**Table of density and volume per atom for crystals that contain tellurium**

For 11 crystals that contain tellurium I ran PBE calculations in the unnamed code to get the density and volume per atom. The values are in the table. I took the mean atomic mass from the formula, not from the calculations.

```
crystal,density (g/cm³),mean atomic mass (u),volume per atom (Å³)
Be3TeSe2 (I-4m2),4.5,52.1,19.1
ZrPdTe3 (P2_1/m),7.3,116.1,26.5
TiTe2 (P4_2/nmc),6.1,101.0,27.6
Nb2MoTe6 (P-3m1),6.7,116.4,28.8
Hf2SnTe6 (P-31m),6.9,137.9,33.3
Mg2CdTe3 (P6_3mc),4.3,90.6,35.1
Mg3Cd2Te5 (I-4m2),4.4,93.6,35.2
In2Te2O (P-3m1),4.6,100.2,35.8
HgTe (wurtzite),7.4,164.1,36.9
BeTe5 (P-3m1),4.5,107.8,39.9
Sb2Te3O2 (P-4m2),3.1,94.0,50.3
```

The density of HgTe, 7.4 g/cm³, is the highest density here, while that of Sb2Te3O2, 3.1 g/cm³, is the lowest density. Where the mean atomic mass is higher, the density is usually higher too. The rule is not strict. I note Sb2Te3O2 as an exception. Against Be3TeSe2, it has the higher mean atomic mass (94.0 u against 52.1 u), while its density is lower (3.1 g/cm³ against 4.5 g/cm³). Sb2Te3O2 is the less dense of the two even though its atoms are heavier. The reason is that they take up more room, 50.3 Å³ per atom against 19.1 Å³ for Be3TeSe2.